This table collects PBEsol results for the maximum gap near the Fermi level and substitution energy of 10 bromine-doped crystals that contain chlorine. I performed the calculations with VASP.

```
crystal,crystal structure,defect,max. gap near the Fermi level (eV),substitution energy (eV)
CsKHCl,P4mm,"Br-doped, cell of 32 atoms",2.863,0.289
Cs4ZnCl6,Im-3m,"Br-doped, cell of 33 atoms",3.448,0.258
CaCl2,Pnnm,"Br-doped, cell of 24 atoms",5.079,0.438
Cs2TiCl6,Fm-3m,"Br-doped, cell of 36 atoms",2.041,0.362
CdCl2,–,"Br-doped, sheet, cell of 36 atoms",3.894,0.197
RbK2Cl3,I4/mmm,"Br-doped, cell of 30 atoms",4.848,0.328
SrCl2,Pnnm,"Br-doped, cell of 24 atoms",5.032,0.400
Sr2CrClO4,Pbcm,"Br-doped, cell of 32 atoms",2.173,0.368
Mg4AsCl5,P-62m,"Br-doped, cell of 30 atoms",2.415,0.467
Cs2AgSbCl6,Fm-3m,"Br-doped, cell of 30 atoms",1.080,0.239
```

In terms of maximum gap near the Fermi level, Br-doped CaCl2 (5.079 eV) and Br-doped Cs2AgSbCl6 (1.080 eV) mark the two ends of the set. Sorting the crystals by substitution energy reveals no clear pattern in the maximum gap near the Fermi level. The 4 crystals that contain caesium have a mean maximum gap near the Fermi level of 2.358 eV, against 3.907 eV for the rest.